## Maximum gap near the Fermi level and distance to the site's neighbours for a set of point defects in crystals that contain gallium

The table lists the maximum gap near the Fermi level and distance to the site's neighbours of 7 point defects in crystals that contain gallium, calculated with PBE in the unnamed code.

\begin{tabular}{lrrrr}
\hline
crystal & crystal structure & defect & max. gap near the Fermi level (eV) & mean distance to neighbours (Å) \\
\hline
Ga3As2P & P3m1 & 5.56\% Bi, +0.5\% biaxial strain in the (0001) plane & 0.307 & 2.6575 \\
Ga6AsP5 & Cm & Zn-doped, cell of 36 atoms & 0.593 & 2.4095 \\
Al6GaAs2P5 & R3m & Si-doped, cell of 42 atoms & 0.889 & 2.4351 \\
Ga4In2SeS5 & – & Zn-doped, sheet, cell of 36 atoms & 1.128 & 2.4663 \\
GaN & zinc blende & O-doped, cell of 32 atoms & 1.296 & 2.0561 \\
Al2Ga3InN6 & Cm & 11.1\% Ge & 1.548 & 1.9266 \\
AlGaO3 & R-3 & 7.14\% Zn & 3.386 & 2.0633 \\
\hline
\end{tabular}

Of the crystals in the table, Ga3As2P with 5.56% Bi has the largest distance to the site's neighbours at 2.6575 Å, and Al2Ga3InN6 with 11.1% Ge has the smallest, at 1.9266 Å. The distance to the site's neighbours and the maximum gap near the Fermi level broadly move in opposite directions: where the distance to the site's neighbours is larger, the maximum gap near the Fermi level is mostly smaller. Zn-doped Ga4In2SeS5 and Zn-doped Ga6AsP5 go against this tendency. The distance to the site's neighbours of Zn-doped Ga4In2SeS5 is larger (2.4663 Å against 2.4095 Å), while its maximum gap near the Fermi level is larger: 1.128 eV against 0.593 eV. Taking the 3 crystals that contain phosphorus as a group, their mean distance to the site's neighbours is 2.5007 Å. The remaining crystals average 2.1281 Å.